The table lists density, minimum direct gap and volume per atom for 8 crystals of space group R-3m that contain sulfur, all calculated with r2SCAN in VASP.

| crystal | density (g/cm³) | minimum direct gap (eV) | volume per atom (Å³) |
|---|---|---|---|
| NaYS2 | 3.23 | 3.54 | 22.6 |
| KYS2 | 3.08 | 3.47 | 25.9 |
| LiYS2 | 3.26 | 3.41 | 20.4 |
| AlAuS2 | 6.19 | 2.48 | 19.3 |
| Ba2TeS | 4.72 | 2.29 | 38.2 |
| NaPt2S3 | 6.86 | 1.21 | 20.6 |
| MgPb3S4 | 6.61 | 1.04 | 24.3 |
| Zr3HfS8 | 5.02 | 0.27 | 19.5 |

The highest density in the table belongs to NaPt2S3 (6.86 g/cm³), the lowest density to KYS2 (3.08 g/cm³). There is a general tendency for a larger minimum direct gap to come with a lower density.

Not every pair follows the tendency. The minimum direct gap of NaPt2S3 is larger than that of Zr3HfS8 (1.21 eV versus 0.27 eV), while its density of 6.86 g/cm³ is higher than the 5.02 g/cm³ of Zr3HfS8. Those that contain yttrium, 3 in number, average a density of 3.19 g/cm³. For the other crystals the mean is 5.88 g/cm³. The series LiYS2 3.26 g/cm³, NaYS2 3.23 g/cm³, KYS2 3.08 g/cm³ changes one element down a group, and the density decreases at each step.